**Films with (10-11) faces: surface energy and mean nearest-neighbour distance**

Set: 14 films with (10-11) faces. Quantities: surface energy and mean nearest-neighbour distance. Source: PBE calculations in GPAW.

| crystal | crystal structure | film | surface energy (J/m²) | mean nearest-neighbour distance (Å) |
|---|---|---|---|---|
| GeO2(10-11) | P3_221 | 10.5 Å | 1.2 | 1.7645 |
| Al2O3(10-11) | R-3c | 6.0 Å | 1.1 | 1.8309 |
| Sc2O3(10-11) | R-3c | 4.4 Å | 1.3 | 1.9992 |
| ZnSnO3(10-11) | R-3 | 8.9 Å | 1.5 | 2.0037 |
| In2O3(10-11) | R-3c | 9.2 Å | 1.3 | 2.0784 |
| In2S3(10-11) | R-3c | 5.5 Å | 0.3 | 2.4705 |
| Cu(10-11) | hcp | 9.8 Å | 1.4 | 2.5394 |
| Li3Bi(10-11) | P6_3/mmc | 11.2 Å | 0.6 | 2.7312 |
| LaGa2(10-11) | P6/mmm | 5.7 Å | 0.8 | 2.8044 |
| BaCd2As2(10-11) | P-3m1 | 10.6 Å | 0.3 | 2.8336 |
| Te(10-11) | P3_121 | 9.5 Å | 0.2 | 2.8738 |
| BaCd2Sb2(10-11) | P-3m1 | 11.2 Å | 0.3 | 2.9847 |
| Bi(10-11) | R-3m | 7.5 Å | 0.2 | 3.1233 |
| In(10-11) | R-3m | 8.6 Å | 0.3 | 3.2503 |

A higher surface energy usually goes with a smaller mean nearest-neighbour distance in this table. Not all pairs follow the trend. Cu(10-11) has a higher surface energy than Al2O3(10-11) (1.4 J/m² vs. 1.1 J/m²). Its mean nearest-neighbour distance is larger, though: 2.5394 Å vs. 1.8309 Å. Mean surface energy: 1.3 J/m² for the 5 crystals that contain oxygen, 0.5 J/m² for the others.